### Table of crystals that contain antimony with density and effective electron mass

Below are 7 crystals that contain antimony. The columns give their density and effective electron mass. These values come from PBE calculations in the unnamed plane-wave code.

```
crystal               density (g/cm³)  electron mass (mₑ)
Al5Sb2As3 (R3m)                 3.841                0.09
Al2SbAs (Cm)                    3.902                0.11
Al3In3SbAs2P3 (P31m)            4.232                0.07
AlGaSb4N6 (Cm)                  4.668                1.25
Ga6SbAs2P3 (C2)                 4.678                0.04
NaLiSb2Se4 (P2_1/m)             4.728                0.08
LiNbAgSbO6 (R3)                 6.038                0.64
```

In this table, the density and the effective electron mass show no clear relation. The density ranges from 3.841 g/cm³ to 6.038 g/cm³. The low end is Al5Sb2As3. The high end is LiNbAgSbO6. AlGaSb4N6 has a density of 4.668 g/cm³, and NaLiSb2Se4 one of 4.728 g/cm³. These are nearly equal. The effective electron mass is 1.25 mₑ for AlGaSb4N6 but 0.08 mₑ for NaLiSb2Se4.